# Mean nearest-neighbour distance, Debye temperature and bulk modulus calculated for crystals that contain antimony

Listed here are 7 crystals that contain antimony together with their mean nearest-neighbour distance, Debye temperature and bulk modulus, which were obtained from MACE-MPA-0 calculations in MACE 0.3.16.

```
crystal              mean nearest-neighbour distance (Å)  elastic Debye temperature (K)  bulk modulus (GPa)
In3SbN2 (Imm2)                                     2.316                          229.2                  79
Fe2BSb (P2_1)                                      2.166                          299.0                 108
LaRu2SbO6 (R3)                                     2.112                          314.8                 135
GaBiSb2Se6 (P1)                                    2.545                          110.6                  13
Ge3Sb4 (P31c)                                      2.715                          118.5                  29
Ta4Fe4Bi3Sb (P-43m)                                2.572                          245.8                 190
Ca2Ag2SbAs (Pmm2)                                  2.819                          209.1                  40
```

Among these crystals, Ca2Ag2SbAs has the largest mean nearest-neighbour distance, 2.819 Å, and LaRu2SbO6 the smallest mean nearest-neighbour distance, 2.112 Å. There is a general tendency for the mean nearest-neighbour distance to be smaller where the Debye temperature is higher. One deviation concerns Ca2Ag2SbAs and GaBiSb2Se6, where the Debye temperature is higher for Ca2Ag2SbAs (209.1 K, compared with 110.6 K for GaBiSb2Se6) but the mean nearest-neighbour distance of Ca2Ag2SbAs (2.819 Å) is larger than that of GaBiSb2Se6 (2.545 Å). Whether each of these crystals can actually be made is not shown by such calculations. Some are known only on paper.